## Transverse speed of sound, volume per atom, Poisson's ratio and shear modulus in a set of crystals of three elements

This table gives calculated values of the transverse speed of sound, volume per atom, Poisson's ratio and shear modulus for 10 crystals of three elements, with every calculation done in SevenNet at the SevenNet-0+D3(BJ) level.

```
crystal           transverse speed of sound (km/s)  volume per atom (Å³)  Poisson's ratio  shear modulus (GPa)
SiSn3O8 (P2)                                   3.7                  11.0            0.313                 86.3
CdAl2O4 (spinel)                               3.3                  10.6            0.364                 54.6
AlInO3 (Cm)                                    3.1                  11.2            0.275                 54.7
Ga2BP3 (Pm)                                    2.9                  16.8            0.338                 33.4
TiSiO4 (F222)                                  2.5                  16.7            0.410                 14.1
MgMnSe2 (P-4m2)                                1.7                  25.4            0.388                 11.1
ZnIn2Se4 (Aem2)                                1.7                  26.8            0.312                 15.0
RbBF4 (Cmcm)                                   1.3                  18.0            0.376                  4.2
CsRbS (P4/nmm)                                 1.2                  39.0            0.344                  5.4
Li3PSe4 (I-42m)                                1.1                  22.1            0.421                  4.4
```

The two ends of the range of Poisson's ratio are Li3PSe4, with the highest Poisson's ratio of 0.421, and AlInO3, with the lowest Poisson's ratio of 0.275. The Poisson's ratio and the shear modulus appear to be inversely linked, since a higher Poisson's ratio generally comes with a lower shear modulus in this set. An example that breaks the trend is CdAl2O4, whose Poisson's ratio of 0.364 is higher than the 0.312 of ZnIn2Se4, but whose shear modulus of 54.6 GPa is higher than the 15.0 GPa of ZnIn2Se4.